### Crystals of three elements and their computed density, volume per atom and minimum direct gap

I calculated the density, volume per atom and minimum direct gap of 15 crystals of three elements with PBE, using VASP 6.6.1, and put the results in the table below. I didn't compute the mean atomic mass. It is simply worked out from the formula.

```
crystal   structure  density (g/cm³)  volume per atom (Å³)  minimum direct gap (eV)  mean atomic mass (u)
K3GaP2         C2/c            1.825                  37.8                     1.44                  41.5
Li2Se3C        C2/m            3.090                  23.5                     0.33                  43.8
MgSiO3           Cm            3.120                  10.7                     1.25                  20.1
BaLiAs        P-6m2            4.395                  27.6                     0.59                  73.1
ZnBeO2       Pmn2_1            4.714                   9.4                     2.28                  26.6
Al7InN8        Cmmm            4.757                   9.1                     3.46                  26.0
BaTiO3         I4/m            4.946                  15.7                     2.80                  46.6
Zr3SiO8        Amm2            5.292                  11.2                     3.62                  35.8
Ag3BrCl2      P-6m2            5.633                  23.3                     0.72                  79.1
CdTiO3          R-3            5.643                  12.3                     2.98                  41.7
NiSbO3           R3            6.351                  11.9                     0.84                  45.7
LaGaO3         Imma            6.986                  12.2                     3.33                  51.3
HgCdSe2          C2            7.248                  27.0                     0.54                 117.7
Pb2TeSe          Pm            7.846                  32.9                     0.59                 155.2
LuIn2N3        Immm            9.287                  13.3                     0.48                  74.4
```

K3GaP2 has the largest volume per atom in the table at 37.8 Å³, and Al7InN8 has the smallest volume per atom at 9.1 Å³. I see a tendency for a higher mean atomic mass to come with a larger volume per atom, with a few entries that don't follow it. One case that doesn't fit is LuIn2N3 compared with K3GaP2. The mean atomic mass of LuIn2N3 is 74.4 u and that of K3GaP2 is 41.5 u, but the volume per atom of LuIn2N3 (13.3 Å³) is smaller than the 37.8 Å³ of K3GaP2.

Volumes from PBE are usually slightly too large, and the densities slightly too low as a result.